For 8 crystals that contain thallium, the following table gives the volume per atom and density. These values come from calculations with PBE, carried out in the unnamed plane-wave code. Unlike the other columns, the mean atomic mass is not computed from the calculations. It is fixed by the formula alone.

<table>
<tr><th>crystal</th><th>structure</th><th>mean atomic mass (u)</th><th>volume per atom (Å³)</th><th>density (g/cm³)</th></tr>
<tr><td>TlI2</td><td>fluorite</td><td>152.7</td><td>45.04</td><td>5.63</td></tr>
<tr><td>MgTl4</td><td>P6/mmm</td><td>168.4</td><td>40.57</td><td>6.89</td></tr>
<tr><td>Ca3TlRh</td><td>P6_3/mmc</td><td>85.5</td><td>30.29</td><td>4.69</td></tr>
<tr><td>Tl2B</td><td>I4/mcm</td><td>139.9</td><td>22.46</td><td>10.34</td></tr>
<tr><td>TlPtN</td><td>P4/mmm</td><td>137.8</td><td>22.21</td><td>10.30</td></tr>
<tr><td>Tl2Re</td><td>rutile</td><td>198.3</td><td>26.50</td><td>12.43</td></tr>
<tr><td>TlRh2</td><td>fluorite</td><td>136.7</td><td>19.99</td><td>11.36</td></tr>
<tr><td>TlHg3S2</td><td>Pmm2</td><td>145.0</td><td>34.21</td><td>7.04</td></tr>
</table>

- The density ranges from 4.69 g/cm³ for Ca3TlRh up to 12.43 g/cm³ for Tl2Re, so these two crystals mark the lowest and the highest density in the table.
- The table suggests that the volume per atom runs against the density, so that a higher density generally goes along with a smaller volume per atom.
- MgTl4 and Ca3TlRh run against this tendency. MgTl4 has the higher density (6.89 g/cm³ against 4.69 g/cm³), while its volume per atom of 40.57 Å³ is larger than the 30.29 Å³ of Ca3TlRh.
- MgTl4 is the denser of the two even though its volume per atom is larger. The reason is that its atoms are heavier on average, with a mean atomic mass of 168.4 u against 85.5 u for Ca3TlRh. Since density is the mean atomic mass divided by the volume per atom, the heavier atoms more than make up for the extra room they take.
- The same reversal appears when Tl2Re is compared with TlPtN. The density of Tl2Re, 12.43 g/cm³, is higher than that of TlPtN, 10.30 g/cm³, whereas the volume per atom of Tl2Re is larger, at 26.50 Å³ against 22.21 Å³.
- At first sight one might expect Tl2Re to be less dense than TlPtN, because each of its atoms occupies more volume. Its atoms, however, are heavier on average, 198.3 u compared with 137.8 u, and because density is mean atomic mass over volume per atom, this is enough to make Tl2Re the denser crystal.